### Results for crystals that contain manganese: maximum atomic spin moment and minimum direct gap

In the table, calculated values of the maximum atomic spin moment and minimum direct gap are given for 10 crystals that contain manganese. The calculations were performed with VASP at the HSE06 level. Structural relaxation had been performed with PBE before the calculations reported here. The column for the mean atomic mass is given by the formula and does not depend on the calculations.

```json
[
  {"crystal": "MnSe (NiAs type)", "mean atomic mass (u)": 67.0, "max. spin moment of an atom (μB)": 4.40, "minimum direct gap (eV)": 2.507},
  {"crystal": "TiMnO3 (R-3)", "mean atomic mass (u)": 30.2, "max. spin moment of an atom (μB)": 4.53, "minimum direct gap (eV)": 3.423},
  {"crystal": "LiMn2InTe4 (I-42m)", "mean atomic mass (u)": 92.8, "max. spin moment of an atom (μB)": 4.43, "minimum direct gap (eV)": 2.539},
  {"crystal": "ZrMnO3 (R3c)", "mean atomic mass (u)": 38.8, "max. spin moment of an atom (μB)": 4.53, "minimum direct gap (eV)": 4.662},
  {"crystal": "HfMnO3 (R-3)", "mean atomic mass (u)": 56.3, "max. spin moment of an atom (μB)": 4.58, "minimum direct gap (eV)": 5.030},
  {"crystal": "Mn2InCuTe4 (I-42m)", "mean atomic mass (u)": 99.8, "max. spin moment of an atom (μB)": 4.42, "minimum direct gap (eV)": 1.752},
  {"crystal": "Mn2PI (Cm)", "mean atomic mass (u)": 66.9, "max. spin moment of an atom (μB)": 4.27, "minimum direct gap (eV)": 2.347},
  {"crystal": "Mn2BiI (P-6m2)", "mean atomic mass (u)": 111.4, "max. spin moment of an atom (μB)": 4.39, "minimum direct gap (eV)": 1.320},
  {"crystal": "CaLi3MnAs3 (R-3)", "mean atomic mass (u)": 42.6, "max. spin moment of an atom (μB)": 3.50, "minimum direct gap (eV)": 0.505},
  {"crystal": "Mn2BiCl (P-6m2)", "mean atomic mass (u)": 88.6, "max. spin moment of an atom (μB)": 4.38, "minimum direct gap (eV)": 0.291}
]
```

Crystals with a larger maximum atomic spin moment tend to have a larger minimum direct gap as well. A departure from this tendency is seen for Mn2BiI and Mn2PI. Although the maximum atomic spin moment of Mn2BiI (4.39 μB) is larger than that of Mn2PI (4.27 μB), its minimum direct gap is smaller, at 1.320 eV against 2.347 eV. The 3 crystals that contain oxygen have a mean minimum direct gap of 4.372 eV, while the mean for the others is 1.609 eV.

No conclusion on whether each of these crystals can be made is drawn from calculations of this kind. Some exist only on paper.